A table of crystals of space group R3m and their mean nearest-neighbour distance and density

For a first look at crystals of space group R3m, the table shows the mean nearest-neighbour distance and density of 10 of them, as calculated with MACE-MPA-0 in MACE. One column is different from the rest: the mean atomic mass follows from the formula and is not a calculated result. One caution: these calculations can't show whether every crystal here can be made. Some are only known on paper.

```
crystal     mean atomic mass (u)  mean nearest-neighbour distance (Å)  density (g/cm³)
BiS3                       76.29                               2.5953             4.89
Al2Ga3As5                  63.77                               2.4789             4.50
Ge7Sn                      78.39                               2.4941             5.26
SiGe                       50.36                               2.3962             3.85
Zr2WSiO8                   43.53                               1.7865             2.74
CdPbTeS                   119.82                               2.9416             7.14
Si3Ge7                     59.27                               2.4237             4.39
HgSiSb2                   118.05                               2.6733             6.06
SrZrHfSnO6                 57.20                               2.1311             6.38
Si6PbC7                    32.84                               1.9298             4.67
```

Of all the crystals in the table, CdPbTeS has the largest mean nearest-neighbour distance, 2.9416 Å, and Zr2WSiO8 has the smallest, 1.7865 Å. There is a tendency here: a larger mean nearest-neighbour distance usually goes along with a higher mean atomic mass. The trend is not followed by BiS3 and Ge7Sn. The mean nearest-neighbour distance of BiS3 is larger (2.5953 Å, against 2.4941 Å for Ge7Sn), while the mean atomic mass of BiS3, at 76.29 u, is lower than the 78.39 u of Ge7Sn.